## Calculated change in volume per atom and distance to the site's neighbours of point defects in crystals that contain oxygen

The following table gives change in volume per atom and distance to the site's neighbours for 11 point defects in crystals that contain oxygen. The values were obtained with MACE-MPA-0, as implemented in MACE.

| crystal | crystal structure | defect | change in volume (%) | mean distance to neighbours (Å) |
|---|---|---|---|---|
| MgZnO2 | P3m1 | 16.7% Ag | 2.63 | 2.22 |
| Sr2RuSnO6 | I4/m | Al-doped, cell of 40 atoms | -2.71 | 1.98 |
| Mg2VO4 | spinel | 6.25% Cl | 4.62 | 2.33 |
| NaLiNb2O6 | R3 | 25% Ti | -1.44 | 1.86 |
| SiO2 | C222_1 | 12.5% As | 9.14 | 2.33 |
| BaSrTi2O6 | Amm2 | 8.33% N | 0.34 | 1.95 |
| IrO2 | Pa-3 | 12.5% Al | -1.77 | 1.99 |
| WO3 | Cmcm | 25% Ta, +2.4% biaxial strain in the (010) plane | 0.71 | 1.99 |
| MgO | rock salt | Sb-doped, cell of 54 atoms | 4.02 | 2.28 |
| Ir3WO8 | Cmmm | N-doped, cell of 24 atoms | 0.07 | 1.95 |
| GeO2 | Cmmm | 12.5% B, +0.75% biaxial strain in the (110) plane | 0.11 | 2.02 |

The largest change in volume per atom belongs to SiO2 with 12.5% As (9.14 %). The smallest belongs to Al-doped Sr2RuSnO6 (-2.71 %). In general, the distance to the site's neighbours is larger where the change in volume per atom is larger. BaSrTi2O6 with 8.33% N and IrO2 with 12.5% Al run against this tendency. The change in volume per atom is 0.34 % for BaSrTi2O6 with 8.33% N and -1.77 % for IrO2 with 12.5% Al, but the distance to the site's neighbours of BaSrTi2O6 with 8.33% N, 1.95 Å, is smaller than that of IrO2 with 12.5% Al, 1.99 Å. Of the crystals in the table, 3 contain magnesium. Their mean change in volume per atom is 3.76 %, while the others average 0.56 %.